Density of states near the Fermi level and work function computed for films that contain cobalt

The table below lists the density of states near the Fermi level and work function of 14 films that contain cobalt, all calculated with AM05 in SIESTA 5.4.2. The crystal structures themselves had been relaxed beforehand with a different method, PBEsol.

| crystal | crystal structure | film | DOS within 0.2 eV of the Fermi level (states/eV per atom) | work function (eV) |
|---|---|---|---|---|
| Nb4CoSi(101) | P4/mcc | 5.8 Å | 1.085 | 3.7 |
| FeCo3(001) | C2/c | 6.1 Å | 1.015 | 4.9 |
| Fe2Co(010) | Fmmm | 7.9 Å | 0.935 | 4.6 |
| CoNi(10-10) | R-3m | 4.9 Å | 1.415 | 4.3 |
| FeCo(001) | – | 8 Å, Fe at the surface | 1.407 | 4.6 |
| Fe3CoNiPd(010) | Amm2 | 3.6 Å | 1.114 | 4.3 |
| MnCo(001) | – | 8 Å, Mn at the surface | 1.968 | 4.6 |
| CoCuSi2(010) | Pmc2_1 | 11.3 Å | 0.498 | 3.9 |
| CoNiAs2(11-20) | – | 7 Å, Co at the surface | 0.603 | 4.9 |
| CoSi2(111) | fluorite | 18.4 Å | 0.475 | 5.0 |
| CoPt(001) | Pmma | 13.7 Å | 1.188 | 5.3 |
| CoNiW2(110) | Pmmm | 6.4 Å | 1.102 | 4.8 |
| CoNiSi2(001) | P2_1 | 4.4 Å | 0.579 | 4.6 |
| FeCo2Ni3(110) | P4mm | 3.5 Å | 1.425 | 4.5 |

I could not find any clear connection between the work function and the density of states near the Fermi level in these crystals. Of the crystals in the table, MnCo(001) has the highest density of states near the Fermi level (1.968 states/eV per atom) and CoSi2(111) the lowest density of states near the Fermi level (0.475 states/eV per atom).